### Crystals of space group R-3m, with calculated minimum direct gap and volume per atom

This table holds calculated minimum direct gap and volume per atom for 9 crystals of space group R-3m. The method was PBE, and the program CP2K. Mean atomic masses follow from the formulas alone and are not part of the computed results.

```
crystal    minimum direct gap (eV)  volume per atom (Å³)  mean atomic mass (u)
Ge2Pb3Se5                     0.25                 27.03                   116
PtPbCl6                       1.49                 34.35                    77
Ge2TeS                        0.25                 23.50                    76
KLuS2                         3.18                 25.07                    70
TaCuN2                        0.90                 12.51                    68
SrZrN2                        0.73                 14.91                    52
Zr3SiO8                       3.30                 10.76                    36
NaInF4                        4.05                 13.60                    36
ScCuF4                        0.75                 12.34                    31
```

The largest volume per atom in the table is that of PtPbCl6, at 34.35 Å³, and the smallest is that of Zr3SiO8, at 10.76 Å³. The data show that a higher mean atomic mass is usually found alongside a larger volume per atom.

Against the tendency, PtPbCl6 shows a larger volume per atom than Ge2Pb3Se5 (34.35 Å³ against 27.03 Å³) together with a lower mean atomic mass (77 u against 116 u). Although TaCuN2 and ScCuF4 are close in volume per atom, at 12.51 Å³ and 12.34 Å³, their mean atomic mass is 68 u and 31 u respectively.